Collected here are the band gap, effective electron mass and formation energy of 8 crystals of space group P-1. None of the values is taken from experiment, since each was obtained in an r2SCAN+D3(BJ) calculation with the unnamed code.

| crystal | band gap (eV) | electron mass (mₑ) | formation energy (eV/atom) |
|---|---|---|---|
| PH2C8SF3 | 1.6 | 3.2 | -0.35 |
| As2H2C9S2Cl2 | 0.9 | 2.9 | 0.14 |
| H2C7S6 | 1.2 | 2.5 | 0.23 |
| H2Se6C7 | 1.0 | 2.2 | 0.46 |
| H4C8N | 1.5 | 2.1 | 0.05 |
| C4S3Br4 | 1.5 | 1.5 | 0.06 |
| TeH5C5N3 | 1.4 | 1.3 | 0.06 |
| SiGe2SnO8 | 2.8 | 0.3 | -2.09 |

The calculated band gap reaches its largest value for SiGe2SnO8, namely 2.8 eV, and its smallest for As2H2C9S2Cl2, namely 0.9 eV. As a rule, though not without exceptions, the crystals with a larger band gap are those with a lower formation energy. Not all crystals follow the trend, as H2C7S6 and As2H2C9S2Cl2 show. The band gap is larger for H2C7S6 (1.2 eV versus 0.9 eV), but the formation energy of H2C7S6, 0.23 eV/atom, is higher than that of As2H2C9S2Cl2, 0.14 eV/atom.

It should be kept in mind that such calculations cannot tell whether each of these crystals can be made, and several are known only on paper.